The following table presents calculated values of the effective electron mass, minimum direct gap and effective hole mass for 9 crystals of space group P-3m1. The calculations were performed in FLEUR with WC. The crystal structures used in these calculations had previously been relaxed with r2SCAN. Whereas the other quantities were calculated, the mean atomic mass is fixed by the chemical formula.

```
crystal    mean atomic mass (u)  electron mass (mₑ)  minimum direct gap (eV)  hole mass (mₑ)
K3I2Cl                    67.76               0.364                    3.787           1.197
LaYAl2O6                  37.78               0.393                    3.679           1.679
Sr2CaO3                   43.89               0.527                    3.440           0.800
BeAl2C2                   17.40               0.376                    2.946           0.519
MgAl2C2                   20.46               0.355                    2.931           0.622
LaAl2BiO6                 49.78               0.454                    2.467           1.974
Sr2CaTe3                  99.69               0.353                    2.447           0.331
CaAl2C2                   23.61               0.382                    1.813           0.475
Zr2As2S                   72.87               0.482                    0.784           0.259
```

On the whole, the effective hole mass is larger where the minimum direct gap is larger. Compared with LaAl2BiO6, Sr2CaO3 has the larger minimum direct gap (3.440 eV against 2.467 eV) and nevertheless the smaller effective hole mass (0.800 mₑ against 1.974 mₑ), contrary to the tendency. In minimum direct gap, LaAl2BiO6 and Sr2CaTe3 are almost equal, at 2.467 eV and 2.447 eV. In effective hole mass, by contrast, they differ distinctly, at 1.974 mₑ and 0.331 mₑ. Among these crystals, the minimum direct gap is largest for K3I2Cl (3.787 eV) and smallest for Zr2As2S (0.784 eV).